**Calculated band gap and electron affinity for films with (11-20) faces**

Calculations with revPBE+D3(BJ) in CP2K 2026.2 give the band gap and electron affinity of 13 films with (11-20) faces. The table collects the results. The crystal structures had been relaxed beforehand with PBE.

| crystal | crystal structure | film | band gap (eV) | electron affinity (eV) |
|---|---|---|---|---|
| Al2GaIn2P5(11-20) | R3m | 6.0 Å | 0.72 | 4.8 |
| AlGaO3(11-20) | R-3 | 9.9 Å | 2.22 | 4.7 |
| InN(11-20) | wurtzite | 3.6 Å | 1.16 | 4.2 |
| Si2GeC(11-20) | R3m | 3.6 Å | 0.87 | 4.2 |
| InAlN2(11-20) | P3m1 | 8.3 Å | 1.01 | 4.2 |
| Al2AsP(11-20) | R3m | 7.9 Å | 1.35 | 4.1 |
| GaInAsN(11-20) | P3m1 | 3.7 Å | 1.37 | 3.7 |
| GaIn4Sb3As2(11-20) | R3m | 4.5 Å | 1.28 | 3.7 |
| CdTe(11-20) | wurtzite | 14.0 Å | 1.41 | 3.5 |
| AlH3(11-20) | R-3c | 4.5 Å | 3.09 | 3.4 |
| ZnCdSe2(11-20) | R3m | 4.2 Å | 2.33 | 3.4 |
| AlB3N4(11-20) | P3m1 | 4.1 Å | 1.76 | 3.4 |
| LaGaO3(11-20) | R-3c | 5.6 Å | 2.93 | 2.8 |

The band gap and the electron affinity tend to move in opposite directions. Where the band gap is larger, the electron affinity is mostly smaller. Not every pair follows this. AlGaO3(11-20) has a band gap of 2.22 eV, and GaIn4Sb3As2(11-20) one of 1.28 eV. The electron affinity of AlGaO3(11-20) is larger, however, at 4.7 eV compared with 3.7 eV.